The table lists the birefringence, refractive index and elastic constant C11 of 9 crystals that contain sulfur. We calculate all values with PBEsol in the unnamed code.

```
crystal             birefringence, extraordinary less ordinary index  long-wavelength refractive index  C11 (GPa)
AlAgS2 (P3m1)                                                 0.1880                              2.84      134.9
La2HSeSF (P-6m2)                                             -0.0026                              2.67      172.6
La2HS2F (P-6m2)                                              -0.0225                              2.60      183.3
ZnS (R3m)                                                     0.0107                              2.46      127.9
MgBe3SeS3 (R3m)                                               0.0236                              2.32      139.6
Mg2AlAgS4 (I-42m)                                            -0.0697                              2.24       81.4
NaGaS2 (I-42d)                                               -0.0014                              2.17       78.7
KMg2InS4 (I-42m)                                             -0.0478                              2.16       91.9
Sr2Li2SeSF2 (P4mm)                                           -0.1160                              2.01      110.5
```

As a rule, the table shows a higher elastic constant C11 for crystals whose refractive index is higher. Compared with La2HS2F, AlAgS2 goes against the trend. It has a higher refractive index, 2.84 instead of 2.60, and still its elastic constant C11 of 134.9 GPa is lower than the 183.3 GPa of La2HS2F. Mg2AlAgS4 and Sr2Li2SeSF2 also break the trend. The refractive index of Mg2AlAgS4 is higher (2.24 versus 2.01), yet Mg2AlAgS4 has a lower elastic constant C11, 81.4 GPa against 110.5 GPa.